### Calculated volume per atom, shear modulus, formation energy and Poisson's ratio for crystals of space group Pmmm

This table holds calculated volume per atom, shear modulus, formation energy and Poisson's ratio for 13 crystals of space group Pmmm. The calculations used MACE-MPA-0 and were run in MACE 0.3.16.

```
crystal,volume per atom (Å³),shear modulus (GPa),formation energy (eV/atom),Poisson's ratio
Hf3VN4,11.13,121,-1.62,0.2971
MnCoNiRu,12.06,112,0.03,0.2557
Ni2CuIr,12.19,88,0.05,0.3138
CoNi2Pt,12.31,90,-0.03,0.3117
MnCoNiPt,12.86,105,-0.19,0.2738
TiCoCuPt,13.27,93,-0.47,0.2995
Ni2PdPt,13.31,81,-0.04,0.3213
BaSrZrRuO6,14.10,68,-2.63,0.3127
NbVSi2,14.53,71,-0.29,0.3278
CoPd3Si8,15.43,13,-0.25,0.4543
Ti3TaSi2Ge2,15.77,49,-0.40,0.3422
ReW6Mo,16.10,90,0.14,0.3659
Hf2GaPt,18.20,47,-0.68,0.3491
```

Crystals with a higher Poisson's ratio mostly have a lower shear modulus. ReW6Mo does not follow this: its Poisson's ratio is higher than that of BaSrZrRuO6 (0.3659 against 0.3127), yet its shear modulus is higher (90 GPa against 68 GPa). The highest shear modulus in the table belongs to Hf3VN4 (121 GPa), the lowest to CoPd3Si8 (13 GPa). Crystals that contain silicon (3 of them) average 44 GPa in shear modulus, while the others average 90 GPa.